Elastic constant C12, volume per atom and shear modulus across crystals of three elements

We calculate the elastic constant C12, volume per atom and shear modulus of 6 crystals of three elements with MACE-MPA-0, using MACE 0.3.16, and collect the results in the table below.

```
crystal            C12 (GPa)  volume per atom (Å³)  shear modulus (GPa)
GdScO3 (P-3m1)        149.03                12.816                   32
TaMn4Al8 (I4/mmm)      42.44                14.037                   75
PbSb2O6 (P-31m)        90.27                15.287                   43
ScZrAg6 (P-6m2)        71.06                18.820                   31
Na6S5O (P3)            23.19                22.652                   12
BaCd3S4 (Pm-3m)        33.75                24.518                   23
```

GdScO3 has the highest elastic constant C12 in the table (149.03 GPa), and Na6S5O has the lowest elastic constant C12 (23.19 GPa). In most cases, the crystal with the higher elastic constant C12 has the smaller volume per atom.

The tendency does not hold for PbSb2O6 and TaMn4Al8. With an elastic constant C12 of 90.27 GPa, PbSb2O6 exceeds TaMn4Al8 (42.44 GPa) in this respect, but its volume per atom of 15.287 Å³ is larger than that of TaMn4Al8, which is 14.037 Å³. Separating the 3 crystals that contain oxygen from the rest gives mean values of elastic constant C12 of 87.50 GPa and 49.08 GPa, respectively.